## Comparing crystals that contain selenium by Poisson's ratio, longitudinal speed of sound and volume per atom

This page gives calculated Poisson's ratio, longitudinal speed of sound and volume per atom for 9 crystals that contain selenium. The calculations were done in tblite 0.8.0 at the GFN1-xTB level.

| crystal | Poisson's ratio | longitudinal speed of sound (km/s) | volume per atom (Å³) |
|---|---|---|---|
| ZrSe2 (Pa-3) | 0.29 | 4.6 | 23.375 |
| ZrSe2 (Pca2_1) | 0.29 | 4.1 | 22.920 |
| CdPb5Se6 (C2/m) | 0.24 | 3.1 | 26.128 |
| BeSe (rock salt) | 0.16 | 6.7 | 15.002 |
| Be6Te5Se (Cm) | 0.22 | 5.7 | 20.705 |
| Ti3SeS2 (P-6m2) | 0.29 | 5.3 | 16.472 |
| Nb2Mo2Se5S (Pm) | 0.25 | 4.1 | 18.774 |
| BeSe (zinc blende) | 0.19 | 6.5 | 17.012 |
| BeSe (wurtzite) | 0.19 | 6.5 | 17.039 |

On the whole, the volume per atom and the longitudinal speed of sound move in opposite directions: a larger volume per atom tends to come with a lower longitudinal speed of sound. BeSe (wurtzite) and Ti3SeS2 do not follow this. The volume per atom of BeSe (wurtzite) is larger (17.039 Å³ versus 16.472 Å³), but its longitudinal speed of sound of 6.5 km/s is higher than the 5.3 km/s of Ti3SeS2.